This memo reports mean nearest-neighbour distance and ionisation energy for 11 films that contain sulfur. All values come from PBEsol calculations in the unnamed plane-wave code.

| crystal | crystal structure | film | mean nearest-neighbour distance (Å) | ionisation energy (eV) |
|---|---|---|---|---|
| Pb2SeS(110) | P4mm | 15.3 Å | 2.833 | 4.38 |
| Pb3TeSeS(11-20) | P3m1 | 8.7 Å | 2.822 | 4.76 |
| CaS(110) | rock salt | 10.0 Å | 2.747 | 4.32 |
| K2HfSb2S6(10-10) | P-3 | 5.9 Å | 2.610 | 4.46 |
| ScInS2(11-20) | P6_3/mmc | 5.5 Å | 2.558 | 4.40 |
| Cd4As2S(11-20) | P3m1 | 4.4 Å | 2.476 | 5.31 |
| PdSeS(010) | Pca2_1 | 11.4 Å | 2.267 | 4.46 |
| GaAg2BS4(100) | I-4 | 5.5 Å | 2.086 | 5.43 |
| SiS2(110) | I-42d | 9.7 Å | 2.085 | 6.71 |
| Zr5Ti5S2O18(100) | – | 10 Å, S at the surface | 1.957 | 7.18 |
| CaSO4(100) | Cmcm | 7.0 Å | 1.626 | 7.51 |

The ionisation energy ranges from 4.32 eV for CaS(110) up to 7.51 eV for CaSO4(100). Crystals with a larger mean nearest-neighbour distance mostly have a lower ionisation energy. The trend fails for Pb3TeSeS(11-20) against ScInS2(11-20): Pb3TeSeS(11-20) leads in mean nearest-neighbour distance (2.822 Å against 2.558 Å), but its ionisation energy is higher (4.76 eV against 4.40 eV). Crystals that contain selenium, 3 in all, average 4.53 eV in ionisation energy, against 5.67 eV for the remainder. Similar mean nearest-neighbour distances, 2.086 Å for GaAg2BS4(100) and 2.085 Å for SiS2(110), go with distinct ionisation energies, 5.43 eV and 6.71 eV.